Table of maximum gap near the Fermi level and maximum atomic spin moment for point defects in crystals that contain titanium

We look at 13 point defects in crystals that contain titanium in this table. The maximum gap near the Fermi level and maximum atomic spin moment were calculated with PBE, using VASP.

<table>
<tr><th>crystal</th><th>crystal structure</th><th>defect</th><th>max. gap near the Fermi level (eV)</th><th>max. spin moment of an atom (μB)</th></tr>
<tr><td>TiVO3</td><td>R-3</td><td>Mn-doped, cell of 40 atoms</td><td>0.25</td><td>4.1</td></tr>
<tr><td>Ti2Pt2SiGe</td><td>R3m</td><td>V-doped, −0.8% biaxial strain in the (0001) plane, cell of 24 atoms</td><td>0.54</td><td>1.1</td></tr>
<tr><td>SrTiO3</td><td>cubic perovskite</td><td>Cr-doped, cell of 40 atoms</td><td>0.92</td><td>1.8</td></tr>
<tr><td>NaTiCu3Se4</td><td>P-43m</td><td>Mg-doped, cell of 36 atoms</td><td>1.22</td><td>0.2</td></tr>
<tr><td>TiSiO4</td><td>C2</td><td>P-doped, cell of 36 atoms</td><td>1.42</td><td>0.4</td></tr>
<tr><td>Ba2HfTiO6</td><td>Amm2</td><td>8.33% N</td><td>1.79</td><td>0.5</td></tr>
<tr><td>HfTiO4</td><td>Cm</td><td>4.17% N</td><td>1.81</td><td>0.5</td></tr>
<tr><td>TiSnO4</td><td>I-4m2</td><td>Ga-doped, cell of 30 atoms</td><td>2.25</td><td>0.2</td></tr>
<tr><td>ZrTi2Pb3O9</td><td>Pmm2</td><td>Zr-on-Pb antisite (site 1 of 2), cell of 30 atoms</td><td>2.83</td><td>0.3</td></tr>
<tr><td>TiO2</td><td>P3_121</td><td>H interstitial, cell of 28 atoms</td><td>3.35</td><td>0.2</td></tr>
<tr><td>MgTiO3</td><td>R-3</td><td>Li-doped, cell of 40 atoms</td><td>3.51</td><td>0.1</td></tr>
<tr><td>K2TiF6</td><td>P-3m1</td><td>F interstitial, cell of 28 atoms</td><td>3.63</td><td>0.3</td></tr>
<tr><td>Mg2TiO4</td><td>spinel</td><td>Mg vacancy, cell of 27 atoms</td><td>4.01</td><td>0.3</td></tr>
</table>

The maximum gap near the Fermi level spans a range from 0.25 eV for Mn-doped TiVO3 to 4.01 eV for the Mg vacancy in Mg2TiO4. Crystals with a larger maximum atomic spin moment tend to have a smaller maximum gap near the Fermi level. The tendency does not always hold. For HfTiO4 with 4.17% N the maximum atomic spin moment is 0.5 μB, for Mg-doped NaTiCu3Se4 it is 0.2 μB. The maximum gap near the Fermi level of HfTiO4 with 4.17% N is 1.81 eV, which is larger than the 1.22 eV of Mg-doped NaTiCu3Se4.